Crystals that contain nitrogen: volume per atom, density and formation energy

SIESTA calculations with PBE supplied the volume per atom, density and formation energy of the 15 crystals that contain nitrogen tabulated below. The column of mean atomic masses is taken from the formulas and not from the calculations.

| crystal | mean atomic mass (u) | volume per atom (Å³) | density (g/cm³) | formation energy (eV/atom) |
|---|---|---|---|---|
| YSc2N3 (Immm) | 37 | 12.668 | 4.8 | -2.067 |
| Sc5AlN6 (C2/m) | 28 | 11.070 | 4.2 | -2.014 |
| Zr4HfN5 (Immm) | 61 | 12.142 | 8.4 | -1.954 |
| Ti3NbN4 (Cmmm) | 37 | 9.977 | 6.1 | -1.771 |
| ScAlN2 (C2/m) | 25 | 10.131 | 4.1 | -1.670 |
| Zr2TaC2N (P-3m1) | 67 | 12.127 | 9.2 | -1.263 |
| YGaN2 (R-3m) | 47 | 12.356 | 6.3 | -0.985 |
| Nb2CN (Cmmm) | 53 | 11.131 | 7.9 | -0.939 |
| Al3P3N8 (P-6) | 20 | 11.113 | 3.1 | -0.818 |
| CrAlMo4N6 (R3) | 46 | 9.617 | 7.9 | -0.668 |
| ZrW3N4 (Pm-3m) | 87 | 10.786 | 13.4 | -0.404 |
| Ge2SiN4 (Pm) | 33 | 12.203 | 4.5 | -0.399 |
| Sr2Tl2PN (Pmmm) | 105 | 29.391 | 5.9 | -0.193 |
| AlIn5SbAs3N2 (P1) | 81 | 24.633 | 5.5 | -0.105 |
| AlGaPN (P-6m2) | 35 | 16.118 | 3.6 | -0.015 |

The density ranges from 3.1 g/cm³ for Al3P3N8 to 13.4 g/cm³ for ZrW3N4. The density and the mean atomic mass mostly rise together in this table. CrAlMo4N6 runs against this tendency: its density of 7.9 g/cm³ is higher than that of AlIn5SbAs3N2 (5.5 g/cm³), yet its mean atomic mass, 46 u, is lower than the 81 u of AlIn5SbAs3N2. Volumes per atom of 24.633 Å³ for AlIn5SbAs3N2 and 9.617 Å³ for CrAlMo4N6 explain the order. The atoms of AlIn5SbAs3N2 are heavier, yet they take up more room by a greater factor, so AlIn5SbAs3N2 is the less dense crystal. Also at odds with the tendency is Zr4HfN5 relative to Sr2Tl2PN. Its density (8.4 g/cm³) is higher than that of Sr2Tl2PN (5.9 g/cm³), and still its mean atomic mass (61 u) is lower than the value for Sr2Tl2PN (105 u). Although the atoms of Sr2Tl2PN are heavier, it is the less dense of the two because they take up more room: 29.391 Å³ per atom against 12.142 Å³ for Zr4HfN5. Density is the mean atomic mass divided by the volume per atom, so the larger volume outweighs the extra mass. Split by whether they contain zirconium, the crystals give mean densities of 10.3 g/cm³ for the 3 that do and 5.3 g/cm³ for the others.